Films that contain fluorine: mean nearest-neighbour distance, surface energy and maximum atomic spin moment

The table covers 7 films that contain fluorine. Its columns give the mean nearest-neighbour distance, surface energy and maximum atomic spin moment, computed with PBE in Quantum ESPRESSO.

| crystal | crystal structure | film | mean nearest-neighbour distance (Å) | surface energy (J/m²) | max. spin moment of an atom (μB) |
|---|---|---|---|---|---|
| VBiN2F2(010) | Cmmm | 7.5 Å | 2.0060 | 0.10 | 0.518 |
| CrCuF4(100) | Cmmm | 13.5 Å | 1.9688 | 0.72 | 2.816 |
| AlFeF5(100) | Immm | 9.0 Å | 1.8280 | 0.61 | 3.350 |
| Rb2LiFeF6(11-20) | P-3m1 | 9.1 Å | 2.0986 | 0.23 | 3.908 |
| Rb2KCrF6(110) | Fm-3m | 9.5 Å | 2.1891 | 0.35 | 2.360 |
| Cs2TlFeF6(110) | Fm-3m | 9.9 Å | 2.2491 | 0.22 | 3.865 |
| MgNiF4(100) | Cmmm | 9.9 Å | 1.9793 | 0.57 | 1.665 |

On the whole, a crystal with a higher surface energy has a smaller mean nearest-neighbour distance. This is a tendency, not a law. Compare Rb2KCrF6(110) and VBiN2F2(010). Rb2KCrF6(110) has the higher surface energy, 0.35 J/m² against 0.10 J/m². But its mean nearest-neighbour distance, 2.1891 Å, is larger than the 2.0060 Å of VBiN2F2(010). The mean nearest-neighbour distance ranges from 1.8280 Å for AlFeF5(100) to 2.2491 Å for Cs2TlFeF6(110).